# Computed density and basal-plane product of resistivity and mean free path for crystals that contain ruthenium

Listed below are 12 crystals that contain ruthenium with their density and basal-plane product of resistivity and mean free path, each worked out in VASP 6.6.1 with PBE.

| crystal | density (g/cm³) | basal-plane product of resistivity and mean free path (×10⁻¹⁶ Ω m²) |
|---|---|---|
| PtRhRu2 (P4mm) | 14.6 | 3.9 |
| CoRu (P-3m1) | 10.6 | 6.0 |
| IrRu (P-3m1) | 17.2 | 5.0 |
| Sc3Cu2Ru (P-3m1) | 5.9 | 10.9 |
| BaRu2As2 (I4/mmm) | 7.5 | 24.7 |
| NiCu2Ru (R3m) | 9.6 | 6.5 |
| BaRu2 (P6/mmm) | 7.2 | 11.5 |
| IrRu (P-6m2) | 17.2 | 4.9 |
| IrRu2 (CdI2 type) | 15.5 | 3.8 |
| Al2CuRu (P4/mmm) | 6.7 | 12.4 |
| TiNbRu2 (P4/mmm) | 9.3 | 9.2 |
| Al2CoRu (P4/mmm) | 7.0 | 9.6 |

The basal-plane product of resistivity and mean free path ranges from 3.8 ×10⁻¹⁶ Ω m² for IrRu2 up to 24.7 ×10⁻¹⁶ Ω m² for BaRu2As2. As a rule of thumb, the density tends to be lower where the basal-plane product of resistivity and mean free path is larger. There are exceptions.

BaRu2As2 goes against this: its basal-plane product of resistivity and mean free path is larger than that of Sc3Cu2Ru (24.7 ×10⁻¹⁶ Ω m² against 10.9 ×10⁻¹⁶ Ω m²), yet its density is higher (7.5 g/cm³ against 5.9 g/cm³). If we split the table, the 3 crystals that contain iridium come to a mean basal-plane product of resistivity and mean free path of 4.6 ×10⁻¹⁶ Ω m², against 10.5 ×10⁻¹⁶ Ω m² for all others.